We start from 9 crystals that contain aluminium. For each of them the table gives the mean nearest-neighbour distance, Poisson's ratio, Young's modulus and longitudinal speed of sound, calculated at the PET-MAD-S 1.6 level with UPET 0.3.1.

```
crystal        structure  mean nearest-neighbour distance (Å)  Poisson's ratio  Young's modulus (GPa)  longitudinal speed of sound (km/s)
Sc2AlGaN4           Imm2                               2.0771            0.199                    376                                 9.2
Al2CS                R3m                               2.0334            0.219                    165                                 8.4
Al5As2P3           I-4m2                               2.4010            0.250                    111                                 6.7
Al2InB3N6             Cm                               1.6582            0.268                    283                                 9.0
Al5In2Sb3AsP3         Cm                               2.4937            0.271                     83                                 5.0
AlGaIn2SbAs3          Pm                               2.5390            0.279                     75                                 4.3
Mg6AlB3S12            Pm                               2.0886            0.289                     73                                 6.4
LuAl2GaS6             R3                               2.4083            0.334                     90                                 5.6
AlAuN2               R3m                               1.9507            0.370                    125                                 5.1
```

Compare the longitudinal speed of sound with the Poisson's ratio: where the first is higher, the second is usually lower. The tendency does not hold for Mg6AlB3S12 and Al5In2Sb3AsP3. The longitudinal speed of sound of Mg6AlB3S12 is higher, 6.4 km/s against 5.0 km/s, but its Poisson's ratio, 0.289, is higher than that of Al5In2Sb3AsP3, 0.271. The Poisson's ratio is highest for AlAuN2, at 0.370, and lowest for Sc2AlGaN4, at 0.199.